## Table of longitudinal speed of sound, Poisson's ratio and transverse speed of sound for crystals of space group P1

My calculations with PET-OMat-S in UPET 0.3.1 gave the longitudinal speed of sound, Poisson's ratio and transverse speed of sound of the 10 crystals of space group P1 shown in the table.

```
crystal          longitudinal speed of sound (km/s)  Poisson's ratio  transverse speed of sound (km/s)
TaNb2W3                                        4.62            0.367                              2.12
MgZnCd2TeS3                                    4.21            0.330                              2.12
Li4Al2Ga2Te5Se3                                3.50            0.282                              1.93
BeCu2GeTeSe3                                   4.29            0.287                              2.35
Al2InB3Sb5As                                   4.60            0.253                              2.65
ZrHfNbNiSi4                                    5.63            0.322                              2.89
Li6Sb2SeS5                                     3.85            0.149                              2.47
AlGa5Sb2As4                                    4.53            0.235                              2.66
Co6PtRh4Ir                                     4.78            0.249                              2.76
YSc2GaN4                                       7.28            0.217                              4.38
```

As far as I can see, the transverse speed of sound tends to be higher where the longitudinal speed of sound is higher, with some exceptions. For TaNb2W3 and Li6Sb2SeS5, the relation is reversed. The longitudinal speed of sound of TaNb2W3 is higher (4.62 km/s against 3.85 km/s), but its transverse speed of sound is lower (2.12 km/s against 2.47 km/s). The longitudinal speed of sound ranges from 3.50 km/s for Li4Al2Ga2Te5Se3 to 7.28 km/s for YSc2GaN4.

These results do not show that each crystal can be made. Some of them exist only on paper.